### Results: transverse speed of sound, Young's modulus, mean nearest-neighbour distance and elastic constant C44 of crystals of space group R-3m

Below are the transverse speed of sound, Young's modulus, mean nearest-neighbour distance and elastic constant C44 of 14 crystals of space group R-3m. Every value was computed with PET-OMat-S using UPET 0.3.1.

```
crystal	transverse speed of sound (km/s)	Young's modulus (GPa)	mean nearest-neighbour distance (Å)	C44 (GPa)
K4BeSb2	1.38	12.0	3.0360	2
Rb3Ag3As2	1.16	17.3	2.9723	8
Mg3AlSi8	3.95	91.7	2.5199	29
Al2Cu5Ag	2.02	85.3	2.5122	31
NiSnTe2	1.76	60.5	2.7932	34
Ni3Pb2	1.77	96.1	2.6266	35
Pb5TeS4	1.83	63.9	3.0390	39
La2Al3Fe	2.67	98.0	2.9609	42
Y4Se3	2.41	81.7	2.8718	45
Nb3V2CN4	3.61	255.5	2.1549	115
Ta2Nb3N5	2.51	187.4	2.2012	149
ZrTi4N5	5.06	374.2	2.1505	168
HfSi5N8	5.94	459.5	1.8527	187
Ta4Nb3C7	3.86	428.8	2.2326	206
```

Crystals with a higher Young's modulus mostly show a higher elastic constant C44 as well, with some exceptions. Comparing Mg3AlSi8 and Pb5TeS4 shows an exception. The Young's modulus is higher for Mg3AlSi8 (91.7 GPa) than for Pb5TeS4 (63.9 GPa). The elastic constant C44, however, is lower for Mg3AlSi8 (29 GPa) than for Pb5TeS4 (39 GPa). Of the crystals in the table, 4 contain nitrogen. Their mean elastic constant C44 is 155 GPa, while that of the others is 47 GPa.